# Computed densities of states near the Fermi level of crystals that contain copper

We run FLEUR MaX-R8.1 with WC on 20 crystals that contain copper and report their calculated densities of states near the Fermi level in the table. We take the crystal structures as relaxed with PBE and do not relax them again. The formula alone fixes the mean atomic mass, so the calculations do not affect it.

| crystal | DOS within 0.2 eV of the Fermi level (states/eV per atom) | mean atomic mass (u) |
|---|---|---|
| CuAgSnBi (Pmm2) | 0.423 | 124.8 |
| InCuAgPt (Pmmm) | 0.396 | 120.3 |
| CuSn4 (Ccce) | 0.469 | 107.7 |
| NiCuSn3 (P3m1) | 0.494 | 95.7 |
| Cu2Pd5 (C2/m) | 1.275 | 94.2 |
| GdGa2Cu (Cmmm) | 0.603 | 90.1 |
| CoCuSn2 (Pmn2_1) | 0.504 | 90.0 |
| InNiCuAg (F-43m) | 0.454 | 86.2 |
| Cu6PtRh (P-6m2) | 0.603 | 84.9 |
| Ni4CuAgSn2 (P4/mmm) | 0.599 | 80.5 |
| BaGa4Cu3 (P4/mmm) | 0.451 | 75.9 |
| Co2CuAg (P-6m2) | 1.028 | 72.3 |
| Co2NiCu3 (P4/mmm) | 1.099 | 61.2 |
| Ni7Cu (Fm-3m) | 1.431 | 59.3 |
| AlCu2IN2 (I-4m2) | 0.249 | 51.5 |
| ScCuSi (P-62m) | 0.199 | 45.5 |
| NaGaCuS3 (Imm2) | 0.439 | 42.1 |
| Al2Cu (P4/mmm) | 0.309 | 39.2 |
| CaCuSO (Cmcm) | 0.602 | 37.9 |
| LiScCu2O4 (P4/mmm) | 0.205 | 30.4 |

We find no clear link between the mean atomic mass and the density of states near the Fermi level in this set. For the 3 crystals that contain cobalt, the mean density of states near the Fermi level is 0.877 states/eV per atom, while the remaining crystals average 0.541 states/eV per atom.